Calculated volume per atom and band gap of crystals of space group Amm2 that contain lead

For 15 crystals of space group Amm2 that contain lead, the table shows volume per atom and band gap. These are results of PBE calculations run in the unnamed plane-wave code.

```json
[
  {"crystal": "SrHf2PbO6", "volume per atom (Å³)": 14.5, "band gap (eV)": 3.5},
  {"crystal": "Ge4SnPb3", "volume per atom (Å³)": 32.6, "band gap (eV)": 0.0},
  {"crystal": "ZrSnPb2O6", "volume per atom (Å³)": 14.6, "band gap (eV)": 2.3},
  {"crystal": "SiGe4SnPb2", "volume per atom (Å³)": 29.4, "band gap (eV)": 0.0},
  {"crystal": "SrSc4PbO8", "volume per atom (Å³)": 13.1, "band gap (eV)": 2.4},
  {"crystal": "Au4GePbP4", "volume per atom (Å³)": 21.0, "band gap (eV)": 0.0},
  {"crystal": "Au4SiPbP4", "volume per atom (Å³)": 20.8, "band gap (eV)": 0.0},
  {"crystal": "ZrTiPb2O6", "volume per atom (Å³)": 14.5, "band gap (eV)": 2.3},
  {"crystal": "SrPbBi4O8", "volume per atom (Å³)": 17.2, "band gap (eV)": 1.0},
  {"crystal": "SrY4PbO8", "volume per atom (Å³)": 15.4, "band gap (eV)": 2.9},
  {"crystal": "VPb2SbO6", "volume per atom (Å³)": 19.4, "band gap (eV)": 1.5},
  {"crystal": "SrNd4PbO8", "volume per atom (Å³)": 16.8, "band gap (eV)": 0.5},
  {"crystal": "Au4SnPbP4", "volume per atom (Å³)": 21.4, "band gap (eV)": 0.0},
  {"crystal": "PbTiO3", "volume per atom (Å³)": 13.1, "band gap (eV)": 2.2},
  {"crystal": "Ba2NbPbO6", "volume per atom (Å³)": 16.9, "band gap (eV)": 0.0}
]
```

Taking the 10 crystals that contain oxygen, the band gap averages 1.9 eV, against 0.0 eV for the remainder. Broadly, as the volume per atom rises here, the band gap falls.

SrY4PbO8 goes against this. Its volume per atom is larger than that of PbTiO3 (15.4 Å³ against 13.1 Å³), yet its band gap is larger (2.9 eV against 2.2 eV). Likewise for SrHf2PbO6 and SrSc4PbO8. The volume per atom of SrHf2PbO6 is larger (14.5 Å³ against 13.1 Å³), but its band gap is larger (3.5 eV against 2.4 eV).